Point defects in crystals that contain aluminium, calculated maximum gap near the Fermi level and maximum shift of a host atom

This record gives calculated maximum gap near the Fermi level and maximum shift of a host atom for 11 point defects in crystals that contain aluminium. The calculations were run in VASP 6.6.1 with PBEsol.

```
crystal    crystal structure                                                defect  max. gap near the Fermi level (eV)  max. shift of a host atom (Å)
Al4GaP5                  R3m      Ga-on-P antisite (site 4 of 5), cell of 30 atoms                               0.451                            0.2
Al3SbAsP                P3m1  Al vacancy (next to 3 As and 1 Sb), cell of 23 atoms                               0.468                            0.5
Al4AsP3                  R3m             P vacancy (site 2 of 6), cell of 47 atoms                               0.522                            0.4
AlSb             zinc blende                   Al-on-Sb antisite, cell of 32 atoms                               0.809                            0.1
AlIn4P5                   Cm            In vacancy (site 4 of 4), cell of 29 atoms                               0.934                            0.4
Al3As2P                 P3m1   Al vacancy (next to 3 As and 1 P), cell of 23 atoms                               0.964                            0.2
Al2CdS4               spinel                     Cd interstitial, cell of 29 atoms                               1.297                            1.7
AlInCu2O4              P-3m1            O vacancy (next to 1 Cu), cell of 31 atoms                               1.406                            0.2
MgAlInO4                 R3m   O vacancy (next to 3 In and 1 Mg), cell of 27 atoms                               1.468                            0.1
GaAlN2                    Cm            Ga vacancy (site 1 of 3), cell of 35 atoms                               2.228                            0.2
LiAlO2              P4_12_12                           O vacancy, cell of 31 atoms                               3.499                            0.3
```

Across these crystals, the maximum gap near the Fermi level gave no useful indication of the maximum shift of a host atom. The 3 crystals that contain oxygen had a mean maximum gap near the Fermi level of 2.124 eV, the others one of 0.959 eV. Of all entries, the O vacancy in LiAlO2 had the largest maximum gap near the Fermi level (3.499 eV) and the Ga-on-P antisite in Al4GaP5 the smallest (0.451 eV).